# Computed density and volume per atom of crystals of two elements

The table contains 6 crystals of two elements together with their density and volume per atom, which were calculated with TPSS in ABACUS.

```json
[
  {"crystal": "PbTe", "structure": "rock salt", "density (g/cm³)": 8.00, "volume per atom (Å³)": 34.8},
  {"crystal": "NiO", "structure": "rock salt", "density (g/cm³)": 6.70, "volume per atom (Å³)": 9.3},
  {"crystal": "ZnSe", "structure": "zinc blende", "density (g/cm³)": 5.08, "volume per atom (Å³)": 23.6},
  {"crystal": "InP", "structure": "zinc blende", "density (g/cm³)": 4.58, "volume per atom (Å³)": 26.4},
  {"crystal": "CdS", "structure": "zinc blende", "density (g/cm³)": 4.56, "volume per atom (Å³)": 26.3},
  {"crystal": "KCl", "structure": "rock salt", "density (g/cm³)": 1.87, "volume per atom (Å³)": 33.0}
]
```

Of all the crystals in the table, PbTe had the largest volume per atom (34.8 Å³), and NiO had the smallest volume per atom (9.3 Å³). I looked for a link between volume per atom and density but found none that was clear in these data. Density equals the mean atomic mass divided by the volume per atom. When the mass was taken in u and the volume in Å³, a factor of 1.6605 converted the result to g/cm³.